## Results for crystals of space group R-3m that contain boron: calculated formation energy and volume per atom

The 9 crystals of space group R-3m that contain boron considered here were each calculated with PBE, using Quantum ESPRESSO, and their formation energy and volume per atom are collected in the table.

```
crystal    formation energy (eV/atom)  volume per atom (Å³)
Zr2BC                           −0.66                  13.8
K2ZrB2O6                        −2.63                  13.4
MoB2                            −0.45                   9.2
Ba2HgB2O6                       −2.22                  14.6
MgHf2B6                         −0.66                   9.9
Mg2HfB6                         −0.36                   9.8
TiMn2B6                         −0.50                   8.0
TiMo2B6                         −0.58                   8.7
HgPb2B2O6                       −1.49                  13.9
```

An inverse relation between volume per atom and formation energy is apparent. Crystals whose volume per atom is larger generally have a lower formation energy, though not in every case. One departure from the trend concerns Mg2HfB6 and TiMn2B6. With 9.8 Å³ against 8.0 Å³, Mg2HfB6 has the larger volume per atom, but its formation energy (−0.36 eV/atom) is higher than that of TiMn2B6 (−0.50 eV/atom). Of all entries, Ba2HgB2O6 has the largest volume per atom and TiMn2B6 the smallest volume per atom, at 14.6 Å³ and 8.0 Å³ respectively. The volumes obtained with PBE are as a rule slightly larger than measured ones. The densities are correspondingly slightly too low. Calculations of this kind do not establish whether all of these crystals can be made, and some of them exist only on paper.